Computed values of density and mean nearest-neighbour distance, crystals of four elements

This table holds the calculated density and mean nearest-neighbour distance of 11 crystals of four elements. The calculations were done in CP2K 2026.2 at the rev-vdW-DF2 level.

| crystal | structure | density (g/cm³) | mean nearest-neighbour distance (Å) |
|---|---|---|---|
| Zr2Ti2CN3 | R-3m | 6.28 | 2.2058 |
| LiZnPSe4 | I-4 | 4.01 | 2.3313 |
| V2ReWS8 | Pmm2 | 5.79 | 2.3660 |
| Ta2WMoSe8 | Imm2 | 8.09 | 2.5805 |
| GeSnSeS | P2_1/m | 4.98 | 2.5824 |
| K2ScTlCl6 | P4/mmm | 2.75 | 2.7791 |
| Cs2ScTlCl6 | P4/mmm | 3.64 | 2.8298 |
| Cs2Ca2BrCl5 | Cmmm | 3.09 | 2.9353 |
| Sn6Te2SeS3 | C2/m | 5.54 | 2.9745 |
| BaPbAsI | Pmm2 | 4.44 | 3.0629 |
| SnPbTeSe | P4/mmm | 6.85 | 3.1771 |

The density is highest for Ta2WMoSe8 (8.09 g/cm³) and lowest for K2ScTlCl6 (2.75 g/cm³). If you sort the crystals by density, the mean nearest-neighbour distance does not rise or fall in any clear pattern. If you take only the 3 crystals that contain chlorine, the mean density is 3.16 g/cm³, compared with 5.75 g/cm³ for the rest.